For 11 films with (110) faces, the table gives the band gap and mean nearest-neighbour distance that rev-vdW-DF2 calculations in VASP 6.6.1 yield.

```
crystal	crystal structure	film	band gap (eV)	mean nearest-neighbour distance (Å)
TaO2(110)	I4_1/amd	7.1 Å	0.000	1.927
Al2Pt(110)	antifluorite	12.5 Å	0.000	2.533
CdSn2PbS4(110)	–	12 Å, Cd at the surface	0.000	2.655
GaSb(110)	zinc blende	10.8 Å	0.337	2.665
WMo(110)	CsCl type	17.8 Å	0.000	2.693
HgSn2PbS4(110)	–	12 Å, Hg at the surface	0.000	2.763
SnSe(110)	rock salt	8.4 Å	0.680	2.795
CdPb2Se3(110)	–	13 Å, Cd at the surface	0.195	2.820
GePb2Se3(110)	–	13 Å, Ge at the surface	0.502	2.824
SnPb2Se3(110)	–	13 Å, Sn at the surface	0.735	2.881
PbSe(110)	–	13 Å, Pb at the surface	0.826	2.909
```

Although the mean nearest-neighbour distance of GaSb(110) (2.665 Å) almost equals that of WMo(110) (2.693 Å), their band gaps differ clearly: 0.337 eV against 0.000 eV. In most cases, a crystal with a larger mean nearest-neighbour distance also shows a larger band gap. HgSn2PbS4(110) runs against this tendency: its mean nearest-neighbour distance is larger than that of GaSb(110) (2.763 Å against 2.665 Å), yet its band gap is smaller (0.000 eV against 0.337 eV).